**Crystals that contain copper, with mean nearest-neighbour distance and electronic permittivity**

Each of the 8 crystals that contain copper in this table has its mean nearest-neighbour distance and electronic permittivity given, calculated with PBEsol in VASP. Whether all of these crystals can be made is not something these calculations show. Some are known only on paper.

| crystal | structure | mean nearest-neighbour distance (Å) | electronic relative permittivity |
|---|---|---|---|
| VCu3Se2S2 | Cmm2 | 2.26 | 8.2 |
| NbCu3Se3S | R3m | 2.35 | 7.6 |
| TaCu3Se2S2 | Cmm2 | 2.34 | 6.9 |
| AlGaCu2O4 | Pnnm | 1.87 | 5.8 |
| Mg2AlCuS4 | I-42m | 2.31 | 5.3 |
| Cs3CuS | P6_3/mmc | 3.41 | 4.3 |
| Ba2CuO2F | R-3m | 2.22 | 3.7 |
| CsCuCl2 | P4/nmm | 2.60 | 3.7 |

Mean electronic permittivity: 7.6 for the 3 crystals that contain selenium, 4.6 for all others. The electronic permittivity and the mean nearest-neighbour distance vary here without any clear connection.